**Density of states near the Fermi level and work function for films that contain germanium**

This table lists density of states near the Fermi level and work function for 9 films that contain germanium. All values were calculated with r2SCAN in GPAW. The structures used here come from an earlier relaxation with PBEsol.

| crystal | crystal structure | film | DOS within 0.2 eV of the Fermi level (states/eV per atom) | work function (eV) |
|---|---|---|---|---|
| WGe2(001) | I4/mmm | 4.1 Å | 1.07 | 4.59 |
| WSiGe(100) | C2/m | 4.0 Å | 0.89 | 4.56 |
| CoGe(100) | – | 11 Å, Co at the surface | 0.62 | 4.52 |
| Re2SiGe(100) | P2_1 | 9.6 Å | 0.61 | 4.53 |
| Ti2Si3Ge(100) | C2 | 6.3 Å | 0.58 | 4.26 |
| TiSiGe(110) | C2/c | 7.6 Å | 0.55 | 3.39 |
| AgIrGe2(100) | Pmn2_1 | 5.5 Å | 0.48 | 4.39 |
| Hf5Si2Ge3Te5(100) | – | 10 Å, Si at the surface | 0.29 | 4.48 |
| Ge3Sn3H2(10-10) | – | 11 Å, H-capped, H at the surface | 0.05 | 4.32 |

Crystals with a higher density of states near the Fermi level mostly have a larger work function as well. Ti2Si3Ge(100) and Hf5Si2Ge3Te5(100) are one exception to this. The density of states near the Fermi level of Ti2Si3Ge(100) is higher (0.58 states/eV per atom against 0.29 states/eV per atom). Its work function is smaller (4.26 eV against 4.48 eV).